Each of the 8 point defects in crystals that contain sulfur in the table was calculated with optPBE-vdW in VASP, and the rows give the resulting maximum gap near the Fermi level, change in volume per atom and distance to the site's neighbours.

<table>
<tr><th>crystal</th><th>crystal structure</th><th>defect</th><th>max. gap near the Fermi level (eV)</th><th>change in volume (%)</th><th>mean distance to neighbours (Å)</th></tr>
<tr><td>In2S3</td><td>R-3c</td><td>6.25% Y</td><td>0.39</td><td>0.692</td><td>2.73</td></tr>
<tr><td>Hf2PtS6</td><td>P-3m1</td><td>P-doped, cell of 36 atoms</td><td>0.45</td><td>-1.522</td><td>2.57</td></tr>
<tr><td>Mo4Se7S</td><td>R3m</td><td>As-doped, cell of 24 atoms</td><td>0.56</td><td>-1.526</td><td>2.55</td></tr>
<tr><td>CuBS2</td><td>I-42d</td><td>Cd-doped, cell of 40 atoms</td><td>1.75</td><td>1.879</td><td>2.50</td></tr>
<tr><td>SiS2</td><td>CdI2 type</td><td>Nb-doped, cell of 27 atoms</td><td>0.84</td><td>2.421</td><td>2.48</td></tr>
<tr><td>MgCu2SiS4</td><td>Pmn2_1</td><td>In-doped, cell of 32 atoms</td><td>1.51</td><td>2.982</td><td>2.47</td></tr>
<tr><td>GeS2</td><td>P4_2/nmc</td><td>Se-doped, cell of 24 atoms</td><td>0.62</td><td>1.104</td><td>2.40</td></tr>
<tr><td>CuIrGeS4</td><td>Imma</td><td>Si-doped, cell of 28 atoms</td><td>0.66</td><td>-1.246</td><td>2.37</td></tr>
</table>

The maximum gap near the Fermi level and the change in volume per atom move mostly in the same direction: a larger maximum gap near the Fermi level usually goes with a larger change in volume per atom. Compare As-doped Mo4Se7S with In2S3 with 6.25% Y: although As-doped Mo4Se7S has the larger maximum gap near the Fermi level, 0.56 eV as opposed to 0.39 eV, its change in volume per atom (-1.526 %) is smaller than that of In2S3 with 6.25% Y (0.692 %). Of all crystals in the table, Cd-doped CuBS2 has the largest maximum gap near the Fermi level, at 1.75 eV, and In2S3 with 6.25% Y the smallest, at 0.39 eV.